**Minimum optical phonon frequency and bulk modulus in a set of crystals that contain thallium**

For 11 crystals that contain thallium, the minimum optical phonon frequency and bulk modulus were calculated with PBEsol using the unnamed code, and the results are collected in the table below.

| crystal | structure | min. optical phonon at Γ (cm⁻¹) | bulk modulus (GPa) |
|---|---|---|---|
| Tl4Bi3Sb | I4/mmm | -41 | 44.6 |
| TlAg2I3 | Cmcm | 18 | 17.1 |
| InTlTe2 | I4/mcm | 24 | 26.7 |
| TlAgSe2 | I-42d | 27 | 49.7 |
| NaIn2TlC2 | P-6m2 | 30 | 50.8 |
| In2TlP3 | P3m1 | 38 | 62.4 |
| Tl2BiSbTe4 | C2/m | 39 | 35.7 |
| TlCu2BSe4 | I-4 | 51 | 72.5 |
| Tl2BC2 | I4/mmm | 56 | 82.2 |
| ZnTlF3 | cubic perovskite | 74 | 84.1 |
| YTlO3 | R32 | 101 | 136.7 |

Crystals with a higher minimum optical phonon frequency tend, on the whole, to have a higher bulk modulus as well. InTlTe2 and Tl4Bi3Sb illustrate an exception: the minimum optical phonon frequency of InTlTe2 (24 cm⁻¹) is higher than that of Tl4Bi3Sb (-41 cm⁻¹), but the bulk modulus of InTlTe2 (26.7 GPa) is lower than that of Tl4Bi3Sb (44.6 GPa). The minimum optical phonon frequency ranges from -41 cm⁻¹ for Tl4Bi3Sb up to 101 cm⁻¹ for YTlO3.

The phonon frequencies are tabulated with imaginary modes given a negative sign. A structure with one or more of these is not stable in this form. Whether every one of these crystals can actually be made is not something these calculations show. Some are known only on paper.